In this exercise we work with 13 sheets that contain lead, whose electron affinity, ionisation energy and minimum direct gap were computed at the HSE06@PBE level in GPAW. All geometries come from an earlier relaxation with PBEsol.

| crystal | electron affinity (eV) | ionisation energy (eV) | minimum direct gap (eV) |
|---|---|---|---|
| PbSO4 | 2.864 | 8.20 | 5.34 |
| PbCl2 | 3.945 | 7.90 | 4.68 |
| Mg2PbBr6 | 3.128 | 7.30 | 4.59 |
| PbI2 | 3.537 | 6.73 | 3.56 |
| HgPbBr4 | 4.386 | 7.29 | 3.36 |
| CdPb5O6 | 2.106 | 5.36 | 3.28 |
| PbPS3 | 3.593 | 6.46 | 3.16 |
| ZnPbCl6 | 5.979 | 9.00 | 3.03 |
| PbSeO3 | 5.019 | 7.08 | 2.48 |
| PbPSe3 | 3.753 | 5.90 | 2.44 |
| PbPTe3 | 3.779 | 5.24 | 1.62 |
| PbTe | 3.080 | 4.60 | 1.52 |
| PbP | 4.532 | 5.57 | 1.04 |

The minimum direct gap ranges from 1.04 eV for PbP up to 5.34 eV for PbSO4. Minimum direct gap and ionisation energy tend to move together here, a larger minimum direct gap mostly coming with a higher ionisation energy.

Against the tendency, PbI2 combines a larger minimum direct gap than ZnPbCl6 (3.56 eV against 3.03 eV) with an ionisation energy that is lower (6.73 eV against 9.00 eV). Among the crystals, 4 contain phosphorus. Their mean minimum direct gap is 2.06 eV, while that of the others is 3.54 eV.